Crystals that contain bismuth: density and effective hole mass

Calculations with rev-vdW-DF2, performed in VASP 6.6.1, provide the density and effective hole mass of the 7 crystals that contain bismuth gathered in the following table. The mean atomic mass is not a result of the calculations but follows directly from the chemical formula.

| crystal | structure | mean atomic mass (u) | density (g/cm³) | hole mass (mₑ) |
|---|---|---|---|---|
| BiSbS3 | Cm | 85.38 | 5.7 | 1.8 |
| GeSnBi4S8 | C2/m | 91.70 | 6.1 | 0.5 |
| Bi5SbS9 | Cm | 97.01 | 6.2 | 0.5 |
| BiSbTe2Se | R3m | 132.98 | 6.9 | 0.1 |
| GeBi2Te4 | R3m | 143.00 | 7.3 | 0.3 |
| BiCl | C2/m | 122.22 | 6.5 | 0.3 |
| BiSbS2I2 | Pmn2_1 | 108.11 | 5.9 | 0.6 |

The density and the effective hole mass broadly move in opposite directions: where the density is higher, the effective hole mass is usually smaller. Among the departures from this tendency is GeBi2Te4. Its density of 7.3 g/cm³ exceeds the 6.9 g/cm³ of BiSbTe2Se, whereas its effective hole mass (0.3 mₑ) is larger than the 0.1 mₑ found for BiSbTe2Se. The 4 crystals that contain sulfur have a mean effective hole mass of 0.8 mₑ, compared with 0.2 mₑ for the rest.